Lattice parameter a, band gap and lattice parameter b across a set of crystals of space group Imm2 that contain bromine

Using PBEsol in Quantum ESPRESSO 7.5, lattice parameter a, band gap and lattice parameter b were calculated for 6 crystals of space group Imm2 that contain bromine, and the table gives the results.

```
crystal      a (Å)  band gap (eV)  b (Å)
CsRbGeI5Br    7.81            0.0   7.86
CsRbPbI5Br    7.98            0.0   8.04
CsRbSnI5Br    8.08            0.0   8.11
K2TiBr2Cl4    7.10            1.5   9.75
Rb2TiBr2Cl4   7.18            1.5  10.04
Cs2TiBr2Cl4   7.32            1.6  10.41
```

As a rule, a larger band gap goes with a smaller lattice parameter a in this table. Against the trend, the lattice parameter a of Cs2TiBr2Cl4 (7.32 Å) is larger than that of K2TiBr2Cl4 (7.10 Å), even though the band gap of Cs2TiBr2Cl4 is larger, 1.6 eV against 1.5 eV. Replacing one element by the next heavier member of its group, as in K2TiBr2Cl4 7.10 Å, Rb2TiBr2Cl4 7.18 Å, Cs2TiBr2Cl4 7.32 Å, raises the lattice parameter a at every step.